## Calculated elastic constant C33, formation energy and elastic constant C12 of crystals of three elements

So far, 19 crystals of three elements have been calculated with PET-MAD-S 1.6 in UPET, and their elastic constant C33, formation energy and elastic constant C12 are listed in the table.

| crystal | C33 (GPa) | formation energy (eV/atom) | C12 (GPa) |
|---|---|---|---|
| HfMo2N3 (P-6m2) | 598.25 | -0.811 | 168.92 |
| HfNb3N4 (P-6m2) | 574.54 | -1.490 | 163.17 |
| Ti2VC3 (I4/mmm) | 527.96 | -0.893 | 156.32 |
| Al2Ga5N7 (R-3m) | 578.03 | -0.564 | 145.35 |
| Ta6CN2 (P312) | 376.12 | -0.952 | 143.70 |
| LiInC12 (P6/mmm) | 41.15 | -0.026 | 134.21 |
| Sc2GaN3 (P3m1) | 110.98 | -1.470 | 123.97 |
| Hf2TiC3 (I4/mmm) | 483.81 | -1.063 | 121.39 |
| WMoSi4 (P4/nmm) | 499.21 | -0.390 | 111.12 |
| ZnAl4Cu (I422) | 182.88 | -0.052 | 75.52 |
| Ga2CS (P3m1) | 155.83 | -0.186 | 62.94 |
| ScCuTe2 (R-3m) | 96.33 | -0.756 | 58.52 |
| LiAg4Sb2 (R-3m) | 51.72 | -0.089 | 55.74 |
| In3P2N (P3m1) | 158.18 | -0.136 | 54.38 |
| CuSbS2 (P3m1) | 124.09 | -0.257 | 51.34 |
| Cu2BrCl (P3m1) | 88.86 | -0.484 | 49.60 |
| Cd5TeS4 (R3m) | 84.46 | -0.749 | 44.08 |
| Rb5CuSe3 (P-62m) | 22.87 | -1.010 | 16.41 |
| Cs5ICl4 (P4/mmm) | 27.68 | -2.091 | 6.48 |

No clear connection between formation energy and elastic constant C12 appears in these results. Among these crystals, LiInC12 has the highest formation energy (-0.026 eV/atom) and Cs5ICl4 the lowest (-2.091 eV/atom).